I ran PBEsol calculations in FLEUR on 9 crystals of space group P6_3/mmc that contain hydrogen, and the table below collects their band gaps. The crystal structures were relaxed beforehand with PBE. I took the mean atomic mass from the formula, not from the calculations.

```
crystal   mean atomic mass (u)  band gap (eV)
CaHCl                     25.5            3.5
SrReH9                    25.7            3.5
CaReH9                    21.4            3.1
CaHBr                     40.3            3.1
CaHI                      56.0            2.6
BaNaPdH3                  45.0            1.3
BaLiPdH3                  42.3            1.2
NiHI                      62.2            0.0
VHI                       59.6            0.0
```

The series CaHCl 3.5 eV, CaHBr 3.1 eV, CaHI 2.6 eV varies a single element down its group. The band gap falls throughout. I see a tendency for a higher mean atomic mass to go with a smaller band gap. It is not without exceptions. SrReH9 and CaReH9 do not fit the tendency. With 25.7 u against 21.4 u, SrReH9 has the higher mean atomic mass, while its band gap of 3.5 eV is larger than the 3.1 eV of CaReH9. Likewise, CaHI and BaLiPdH3 do not follow the pattern. The higher mean atomic mass belongs to CaHI (56.0 u vs. 42.3 u for BaLiPdH3), while the band gap of CaHI, 2.6 eV, is larger than that of BaLiPdH3, 1.2 eV. The crystals that contain calcium, 4 in number, average 3.1 eV in band gap, while the rest average 1.2 eV.